### Minimum direct gap and surface energy across films with (11-20) faces that contain arsenic

The minimum direct gap and surface energy of 13 films with (11-20) faces that contain arsenic were calculated with PBEsol in GPAW with local orbitals and are gathered in the table that follows.

```
crystal            crystal structure    film  minimum direct gap (eV)  surface energy (J/m²)
Zn2AsI(11-20)                   P3m1   8.3 Å                      1.6                    0.3
GaInSbAs(11-20)                 P3m1   4.3 Å                      1.5                    0.4
In2SbAs(11-20)                  P3m1   8.9 Å                      1.1                    0.4
GaInBiAs(11-20)                  R3m  11.0 Å                      0.4                    0.5
AlGa2BAs4(11-20)                P3m1   3.8 Å                      1.4                    0.5
Ga2SbAs(11-20)                   R3m   4.2 Å                      1.6                    0.5
Ga2InAs3(11-20)                 P3m1   4.1 Å                      1.8                    0.5
AlInSbAs(11-20)                 P3m1  10.8 Å                      0.9                    0.5
AlGaSbAs(11-20)                  R3m   4.2 Å                      1.6                    0.6
AlIn2SbAs2(11-20)               P3m1   8.7 Å                      1.0                    0.6
GaAlAs2(11-20)                  P3m1   8.0 Å                      1.7                    0.7
AlBSbAs(11-20)                   R3m   3.8 Å                      1.4                    0.7
AsP(11-20)                       R3m   5.4 Å                      0.6                    0.8
```

At 1.8 eV, the minimum direct gap of Ga2InAs3(11-20) is the largest listed, whereas that of GaInBiAs(11-20), at 0.4 eV, is the smallest. Whatever the minimum direct gap, the surface energy varies without any evident dependence on it in this set.